Electron affinity, band gap and ionisation energy for a set of films that contain sulfur

This table collects calculated electron affinity, band gap and ionisation energy for 10 films that contain sulfur. The calculations were carried out in CP2K 2026.2 with LDA. Prior to the calculations reported here, each structure was relaxed with PBEsol.

| crystal | crystal structure | film | electron affinity (eV) | band gap (eV) | ionisation energy (eV) |
|---|---|---|---|---|---|
| LaSO(110) | Cmce | 8.0 Å | 1.9 | 1.8 | 3.702 |
| VTl2CS(11-20) | P-6m2 | 3.5 Å | 3.6 | 0.2 | 3.858 |
| Hg5Ge3Pb2S5(11-20) | – | 9 Å, Pb at the surface | 3.9 | 0.5 | 4.415 |
| PbS(11-20) | NiAs type | 8.1 Å | 3.9 | 0.8 | 4.679 |
| Pb5Te2Se2S(010) | R3m | 4.4 Å | 3.7 | 1.3 | 5.048 |
| Zn5TeSeS3(100) | Imm2 | 5.9 Å | 3.9 | 1.3 | 5.185 |
| CaZrS3(010) | Pnma | 7.4 Å | 4.4 | 1.3 | 5.703 |
| Zn4SeS3(010) | Cm | 9.6 Å | 3.7 | 2.3 | 6.050 |
| Zn3Cd2Se2S3(11-20) | R3m | 6.0 Å | 4.0 | 2.0 | 6.065 |
| ZnS(11-20) | R3m | 5.7 Å | 3.6 | 2.6 | 6.192 |

Crystals whose ionisation energy is higher mostly turn out to have a larger band gap as well. PbS(11-20) goes against this. Its ionisation energy is higher than that of LaSO(110) (4.679 eV against 3.702 eV), yet its band gap is smaller (0.8 eV against 1.8 eV).